Crystals of four elements: mean nearest-neighbour distance and shear modulus

We calculated the mean nearest-neighbour distance and shear modulus of 8 crystals of four elements with PET-MAD-S 1.6. The runs were done in UPET. The table shows the results.

| crystal | structure | mean nearest-neighbour distance (Å) | shear modulus (GPa) |
|---|---|---|---|
| Zr2HfTiSi4 | Pm | 2.552 | 90.9 |
| Ba2ZrSnO6 | P4/mmm | 2.246 | 101.3 |
| Nb2VCN2 | I4/mmm | 2.101 | 108.1 |
| Mg3Zn4Cd2Se9 | Cm | 2.501 | 21.4 |
| ScInAg2S4 | I-4 | 2.480 | 9.5 |
| TiTa2NbAl12 | Pmmm | 2.707 | 98.6 |
| Sc3Ga2InN6 | P2/m | 2.194 | 124.8 |
| TiNbCN | I-4m2 | 2.159 | 155.9 |

Crystals with a higher shear modulus mostly have a smaller mean nearest-neighbour distance. TiTa2NbAl12 is an exception. Its shear modulus is higher than that of ScInAg2S4 (98.6 GPa against 9.5 GPa). But its mean nearest-neighbour distance is larger: 2.707 Å against 2.480 Å. The shear modulus ranges from 9.5 GPa for ScInAg2S4 to 155.9 GPa for TiNbCN. The mean shear modulus is 129.6 GPa for the crystals that contain nitrogen. There are 3 of them. The mean for all other crystals is 64.3 GPa.